Computed mean nearest-neighbour distance and band gap across crystals of space group C2

For 12 crystals of space group C2, the mean nearest-neighbour distance and band gap shown below come from calculations with PBEsol, run in CP2K.

```
crystal	mean nearest-neighbour distance (Å)	band gap (eV)
Si4GeSnO12	1.65	3.726
TiSi2O6	1.65	4.326
TiGe2O6	1.77	3.882
Si2Ge3SnN8	1.79	1.634
LaYNb2O8	1.97	3.468
KLiNb2O6	2.04	3.553
K2TaNbO6	2.09	3.755
Zn2Si2Sb3As	2.50	0.357
Cu4AuSn	2.62	0.000
Hf2Si3Ge	2.65	0.000
Zr2Si3Ge	2.68	0.000
ZrHfSi2Ge2	2.69	0.000
```

Although TiGe2O6 and Si2Ge3SnN8 share nearly the same mean nearest-neighbour distance (1.77 Å and 1.79 Å), they differ clearly in band gap, with 3.882 eV and 1.634 eV. As a rule, the band gap falls as the mean nearest-neighbour distance rises in this table. Not every pair fits. With a mean nearest-neighbour distance of 2.09 Å, K2TaNbO6 is ahead of Si2Ge3SnN8 at 1.79 Å, but its band gap of 3.755 eV is larger than the 1.634 eV of Si2Ge3SnN8.

Band gaps calculated with PBEsol usually come out smaller than measured ones.